Minimum direct gap and ionisation energy of films that contain arsenic

For 12 films that contain arsenic, the table gives the minimum direct gap and ionisation energy that PBEsol calculations in VASP 6.6.1 yield.

```
crystal,crystal structure,film,minimum direct gap (eV),ionisation energy (eV)
AlGaAsP(11-20),P3m1,5.9 Å,0.969,5.502
AlGa3As2P2(11-20),R3m,5.9 Å,0.431,5.292
Al3SbAs2(100),Imm2,10.3 Å,0.870,5.178
B5SbAs4(11-20),R3m,6.9 Å,0.634,5.119
In5As2P3(11-20),R3m,6.3 Å,0.760,5.085
Ga2AsP(010),Cm,17.6 Å,1.310,5.029
BeGeAs2(11-20),R3m,7.6 Å,0.642,4.979
Ga2In3As5(11-20),R3m,8.4 Å,0.970,4.955
In2AsP(110),–,"8 Å, As at the surface",1.100,4.935
In5As3N2(11-20),R3m,5.9 Å,0.524,4.880
AlGa2Sb2As(100),Imm2,8.5 Å,0.474,4.681
CaCdAsBr(11-20),P-6m2,7.2 Å,1.702,4.453
```

Of all entries, CaCdAsBr(11-20) has the largest minimum direct gap, at 1.702 eV, and AlGa3As2P2(11-20) the smallest minimum direct gap, at 0.431 eV. Across the table, the minimum direct gap and the ionisation energy vary without any evident connection.